Table of volume per atom, minimum direct gap and density for crystals of space group P6_3mc

The table below gives volume per atom, minimum direct gap and density for 10 crystals of space group P6_3mc, all calculated with r2SCAN+D3(BJ)-ATM using the unnamed code.

| crystal | volume per atom (Å³) | minimum direct gap (eV) | density (g/cm³) |
|---|---|---|---|
| MoSeS | 19.4 | 1.621 | 5.9 |
| NbBiC2 | 19.3 | 1.435 | 7.0 |
| CaGaAsO | 18.6 | 2.279 | 4.5 |
| ZnS | 19.4 | 2.768 | 4.2 |
| MgS | 22.4 | 4.210 | 2.1 |
| Ga2InN3 | 12.6 | 0.966 | 6.5 |
| Ga2InAs3 | 24.3 | 0.365 | 5.4 |
| MoPBr | 19.2 | 0.609 | 5.9 |
| WSe2 | 21.0 | 1.642 | 9.0 |
| CaAlAsO | 18.3 | 3.018 | 3.6 |

Of all entries, Ga2InAs3 has the largest volume per atom, at 24.3 Å³, and Ga2InN3 has the smallest, at 12.6 Å³. In this set, density and volume per atom do not seem to be related in any clear way. The density follows from two numbers: the mean atomic mass and the volume per atom. Dividing the first (in u) by the second (in Å³) and multiplying by 1.6605 gives g/cm³.